## Calculated density, shear modulus, bulk modulus and band gap of crystals that contain tellurium

Using VASP with PBEsol, the density, shear modulus, bulk modulus and band gap were calculated for 12 crystals that contain tellurium, and the results are collected below.

```
crystal        structure  density (g/cm³)  shear modulus (GPa)  bulk modulus (GPa)  band gap (eV)
TeSeO6               R-3            5.907               113.12               112.7          1.010
Ge3SnTe4           Pm-3m            6.487                41.67                54.2          0.000
Pb4TeSe2S         I4/mmm            8.171                28.62                51.8          0.000
Zn2TeSe            I-42d            5.590                26.16                57.5          1.151
TaNbTe8             P422            7.496                20.91                38.9          0.000
Zn2CdTe3            P3m1            5.782                19.49                46.6          0.814
Ag3SbTe4           Pm-3m            7.837                17.64                68.5          0.000
Mg2Cd2TeS3           R3m            4.005                16.16                52.3          0.268
WTeS               F-43m            8.706                13.89                68.1          0.000
Na3LiTe2           Pn-3m            3.077                10.52                21.6          2.181
CaMg2CdTe4            Cm            4.114                 6.87                32.7          1.780
Rb2Te       antifluorite            3.300                 5.68                12.8          1.897
```

For the 3 crystals that contain sulfur, the band gap averages 0.089 eV. The remaining crystals average 0.981 eV. The table shows band gap and density moving in opposite directions: where the band gap is larger, the density is mostly lower. The tendency does not hold for TeSeO6 compared with Mg2Cd2TeS3. Although the band gap of TeSeO6 is larger, 1.010 eV as opposed to 0.268 eV, its density of 5.907 g/cm³ is higher than the 4.005 g/cm³ of Mg2Cd2TeS3.